Surface energy, band gap and ionisation energy of films that contain oxygen

The following table contains calculated surface energy, band gap and ionisation energy for 6 films that contain oxygen. The calculations used PBEsol as implemented in VASP 6.6.1.

\begin{tabular}{lrrrrr}
\hline
crystal & crystal structure & film & surface energy (J/m²) & band gap (eV) & ionisation energy (eV) \\
\hline
AlAgO2(10-10) & P6\_3/mmc & 12.5 Å & 1.00 & 1.169 & 5.28 \\
HfO2(001) & rutile & 4.8 Å & 2.43 & 2.553 & 4.78 \\
HfTiO4(100) & I-4m2 & 3.9 Å & 0.74 & 3.705 & 7.23 \\
TiO2(001) & rutile & 5.9 Å & 1.10 & 2.708 & 6.85 \\
Ta2ZnO6(001) & P4\_2/mnm & 9.2 Å & 1.90 & 2.833 & 7.78 \\
SrCa4O5(010) & C2/m & 6.8 Å & 1.41 & 2.252 & 3.59 \\
\hline
\end{tabular}

- Crystals with a larger band gap generally have a higher ionisation energy as well.
- HfO2(001) departs from this tendency: its band gap is larger than that of AlAgO2(10-10) (2.553 eV against 1.169 eV), yet its ionisation energy is lower (4.78 eV against 5.28 eV).
- The band gap is largest for HfTiO4(100), at 3.705 eV, and smallest for AlAgO2(10-10), at 1.169 eV.